The minimum direct gaps shown below were not measured but calculated, with HSE06 in Quantum ESPRESSO, for 13 crystals that contain niobium. Before these calculations, the crystal structures had already been relaxed with a different method, r2SCAN. One column needs no calculation at all: the mean atomic mass comes straight from the formula of each crystal.

| crystal | mean atomic mass (u) | minimum direct gap (eV) |
|---|---|---|
| NbN (I4_1md) | 53.46 | 1.19 |
| NbVAg2O6 (Fm-3m) | 45.56 | 1.42 |
| Na2NbVO6 (Fm-3m) | 28.58 | 1.74 |
| KBaTiNbO6 (F-43m) | 41.32 | 2.99 |
| ScNb2AlO8 (C222) | 32.15 | 3.21 |
| TaNbO5 (Pm) | 50.55 | 3.75 |
| CaNbVO6 (Cm) | 31.10 | 4.08 |
| KNbO3 (Amm2) | 36.00 | 4.32 |
| RbNbO3 (Amm2) | 45.27 | 4.60 |
| Sc2TaNbO8 (Pnc2) | 40.98 | 4.61 |
| YScTaNbO8 (P2) | 44.64 | 5.33 |
| NaNbO3 (R-3) | 32.78 | 5.67 |
| CsNbO3 (Amm2) | 54.76 | 5.77 |

Of all the crystals listed, CsNbO3 has the largest minimum direct gap (5.77 eV) and NbN the smallest (1.19 eV). For these crystals, the minimum direct gap varies without any clear link to the mean atomic mass. The series KNbO3 4.32 eV, RbNbO3 4.60 eV, CsNbO3 5.77 eV, in which a single element moves down its group, shows a minimum direct gap that increases step by step.